# Ionisation energy, electron affinity and minimum direct gap across films with (11-20) faces

We calculated ionisation energy, electron affinity and minimum direct gap for 11 films with (11-20) faces with PBE+D3, using CP2K. The table gives the results. Before the calculations, each structure was relaxed with PBE.

| crystal | crystal structure | film | ionisation energy (eV) | electron affinity (eV) | minimum direct gap (eV) |
|---|---|---|---|---|---|
| In2PN(11-20) | P3m1 | 7.8 Å | 5.359 | 4.694 | 0.7 |
| Ga4SbAsP2(11-20) | R3m | 10.2 Å | 4.773 | 4.072 | 0.8 |
| Ge5Sn(11-20) | P3m1 | 8.4 Å, H-capped | 4.564 | 3.842 | 0.9 |
| Ga2In2AsP3(11-20) | R3m | 8.2 Å | 5.243 | 3.924 | 1.3 |
| Cd5Te2Se2S(11-20) | R3m | 8.9 Å | 5.374 | 4.033 | 1.3 |
| GaInSb2(11-20) | P3m1 | 4.5 Å | 5.033 | 3.689 | 1.3 |
| InAlSb2(11-20) | R3m | 4.5 Å | 4.964 | 3.731 | 1.4 |
| La2SO2(11-20) | P-3m1 | 6.1 Å | 3.850 | 1.683 | 2.3 |
| GaAl3N4(11-20) | P3m1 | 6.3 Å | 5.875 | 3.382 | 2.5 |
| LaLuO3(11-20) | P3m1 | 3.8 Å | 4.435 | 1.539 | 3.0 |
| Al2O3(11-20) | R-3c | 9.6 Å | 7.035 | 3.854 | 3.2 |

The electron affinity is largest for In2PN(11-20), at 4.694 eV, and smallest for LaLuO3(11-20), at 1.539 eV. A larger minimum direct gap generally goes with a smaller electron affinity in this set. An exception: the minimum direct gap of Al2O3(11-20) is larger than that of GaInSb2(11-20) (3.2 eV against 1.3 eV), whereas its electron affinity is larger (3.854 eV against 3.689 eV). Likewise, Ga2In2AsP3(11-20) combines a larger minimum direct gap than Ge5Sn(11-20) (1.3 eV versus 0.9 eV) with a larger electron affinity (3.924 eV versus 3.842 eV). Of the crystals listed, 3 contain oxygen. Their mean electron affinity is 2.359 eV, compared with 3.921 eV for the others.